Crystals of two elements, calculated elastic constant C44, minimum optical phonon frequency and elastic constant C13

Below are the elastic constant C44, minimum optical phonon frequency and elastic constant C13 of 12 crystals of two elements. The values come from PBE+D3(BJ) calculations done in CP2K 2026.2, not from measurement.

| crystal | C44 (GPa) | min. optical phonon at Γ (cm⁻¹) | C13 (GPa) |
|---|---|---|---|
| Sn3N4 (P6_3/m) | 36.8 | −63 | 57.6 |
| Ba3Si (P6_3/mcm) | 3.4 | 26 | 4.7 |
| Ba3Ge2 (P4_32_12) | 21.5 | 30 | 20.1 |
| Ba3Si2 (P4_32_12) | 24.1 | 34 | 24.6 |
| Ag2Bi3 (P-3m1) | 10.4 | 46 | 55.2 |
| Sn2P (I4_1/amd) | 19.8 | 56 | 38.0 |
| SiGe9 (I-4m2) | 60.7 | 61 | 38.9 |
| Sb2S3 (R-3m) | 32.1 | 62 | 25.5 |
| InPb2 (I4/mmm) | 9.5 | 65 | 38.8 |
| SnO2 (rutile) | 85.0 | 75 | 117.7 |
| BiSb (R3m) | 27.6 | 88 | 25.7 |
| LaC2 (I4/mmm) | 8.9 | 290 | 24.3 |

The minimum optical phonon frequency ranges from −63 cm⁻¹ for Sn3N4 to 290 cm⁻¹ for LaC2. We see no clear connection between the elastic constant C13 and the minimum optical phonon frequency among these crystals. The elastic constant C13 barely separates Ba3Si2 and LaC2, at 24.6 GPa and 24.3 GPa. The minimum optical phonon frequency does: 34 cm⁻¹ against 290 cm⁻¹.

In the phonon table, negative frequencies are how the code reports imaginary frequencies. An imaginary frequency means the structure is not stable in this form.